Survey of crystals that contain calcium: band gap and volume per atom

Calculations with MS1 in VASP give the band gap and volume per atom of the 8 crystals that contain calcium listed below.

| crystal | structure | band gap (eV) | volume per atom (Å³) |
|---|---|---|---|
| Ca2ZrO4 | I4/mmm | 3.6 | 14.6 |
| CaTiN2 | I-42d | 3.0 | 14.6 |
| Ca3SiO | Imma | 0.6 | 21.3 |
| Ca3SiO | Pm-3m | 0.4 | 21.3 |
| Ca6SiGeO2 | P4/mmm | 0.4 | 21.4 |
| Ca3GeO | Pm-3m | 0.3 | 21.6 |
| Ca6SiSnO2 | Fm-3m | 0.3 | 22.2 |
| Ca3SnO | Pm-3m | 0.2 | 23.0 |

The volume per atom grows step by step along Ca3SiO (Pm-3m) 21.3 Å³, Ca3GeO 21.6 Å³, Ca3SnO 23.0 Å³, where a single element moves down its group. Crystals with a larger volume per atom mostly have a smaller band gap.